Distance to the site's neighbours and change in volume per atom for a set of point defects in crystals that contain antimony

Here you will find 8 point defects in crystals that contain antimony, each with its distance to the site's neighbours and change in volume per atom. None of these values are measured. They come from PBE+D3(BJ) calculations run in VASP.

```json
[
  {"crystal": "BiSbTe3", "crystal structure": "P2/m", "defect": "25% Pb", "mean distance to neighbours (Å)": 3.172, "change in volume (%)": -0.94},
  {"crystal": "Sb2S3", "crystal structure": "R-3m", "defect": "25% Pb, −0.5% biaxial strain in the (0001) plane", "mean distance to neighbours (Å)": 2.871, "change in volume (%)": -1.46},
  {"crystal": "BiSbTe2Se", "crystal structure": "Pm", "defect": "12.5% P", "mean distance to neighbours (Å)": 2.694, "change in volume (%)": -3.74},
  {"crystal": "Sb4Te3Se3", "crystal structure": "Pm", "defect": "16.7% Cl", "mean distance to neighbours (Å)": 2.910, "change in volume (%)": 0.86},
  {"crystal": "ScSbTe2Se", "crystal structure": "R3m", "defect": "25% Cl", "mean distance to neighbours (Å)": 2.708, "change in volume (%)": -1.05},
  {"crystal": "SbTe", "crystal structure": "P-3m1", "defect": "I-doped, cell of 36 atoms", "mean distance to neighbours (Å)": 3.346, "change in volume (%)": 0.84},
  {"crystal": "BiSb5Te6", "crystal structure": "P3m1", "defect": "Pb-doped, cell of 36 atoms", "mean distance to neighbours (Å)": 3.175, "change in volume (%)": 0.41},
  {"crystal": "BiSbTeSe2", "crystal structure": "P2/m", "defect": "12.5% P", "mean distance to neighbours (Å)": 2.703, "change in volume (%)": -2.80}
]
```

As a rule, the change in volume per atom is larger where the distance to the site's neighbours is larger. This is a tendency, not a strict law. Pb-doped BiSb5Te6 and Sb4Te3Se3 with 16.7% Cl are an example where the tendency fails: the distance to the site's neighbours of Pb-doped BiSb5Te6 is larger (3.175 Å against 2.910 Å), and still its change in volume per atom, 0.41 %, is smaller than the 0.86 % found for Sb4Te3Se3 with 16.7% Cl. Of the crystals listed, I-doped SbTe has the largest distance to the site's neighbours (3.346 Å) and BiSbTe2Se with 12.5% P the smallest (2.694 Å). With distances to the site's neighbours of 2.694 Å and 2.708 Å, BiSbTe2Se with 12.5% P and ScSbTe2Se with 25% Cl are nearly alike in this respect. Their changes in volume per atom, however, are -3.74 % and -1.05 %. On average, the distance to the site's neighbours is 2.754 Å for the 4 crystals that contain selenium, and 3.141 Å for the rest.